### Overview of the calculated Poisson's ratio, elastic constant C44, elastic constant C12 and Young's modulus of crystals that contain fluorine

The Poisson's ratio, elastic constant C44, elastic constant C12 and Young's modulus reported here for 6 crystals that contain fluorine are calculated values. They were obtained with SIESTA 5.4.2, using PBE+U.

| crystal | Poisson's ratio | C44 (GPa) | C12 (GPa) | Young's modulus (GPa) |
|---|---|---|---|---|
| CsMgF3 (cubic perovskite) | 0.253 | 45 | 44.5 | 97 |
| CsCaF3 (cubic perovskite) | 0.280 | 21 | 26.4 | 69 |
| CsMnF3 (cubic perovskite) | 0.287 | 33 | 44.9 | 87 |
| HfNF (half-Heusler) | 0.327 | 60 | 123.3 | 249 |
| ZrZnF6 (Fm-3m) | 0.345 | 14 | 34.1 | 83 |
| CsCdF3 (cubic perovskite) | 0.305 | 24 | 39.2 | 76 |

The Young's modulus ranges from 69 GPa for CsCaF3 to 249 GPa for HfNF. The Young's moduli and elastic constants C12 in the table are broadly correlated: crystals with a higher Young's modulus mostly show a higher elastic constant C12. One deviation from the trend is found when CsMgF3 is compared with CsMnF3: with a higher Young's modulus (97 GPa against 87 GPa), CsMgF3 nevertheless has an elastic constant C12 that is lower (44.5 GPa against 44.9 GPa).